## Results for crystals of the CdI2 type: volume per atom, formation energy and lattice parameter c

Using SevenNet 0.13.0 with SevenNet-l3i5+D3(BJ), I obtained the volume per atom, formation energy and lattice parameter c of 8 crystals of the CdI2 type, listed in the table below. The column with the mean atomic mass is determined by the formula of each crystal rather than by the calculations.

```
crystal	mean atomic mass (u)	volume per atom (Å³)	formation energy (eV/atom)	c (Å)
MgCl2	32	21.6	-2.0016	5.73
SnO2	50	13.3	-1.5599	4.45
SnS2	61	22.6	-0.5410	5.84
HfO2	70	13.8	-3.3537	4.58
PtO2	76	11.9	-0.4195	4.14
ZrSe2	83	24.7	-1.3177	6.10
SnSe2	92	26.2	-0.3749	6.17
CdI2	122	35.4	-0.8629	6.80
```

The ranking by lattice parameter c follows the ranking by volume per atom for every crystal in the table.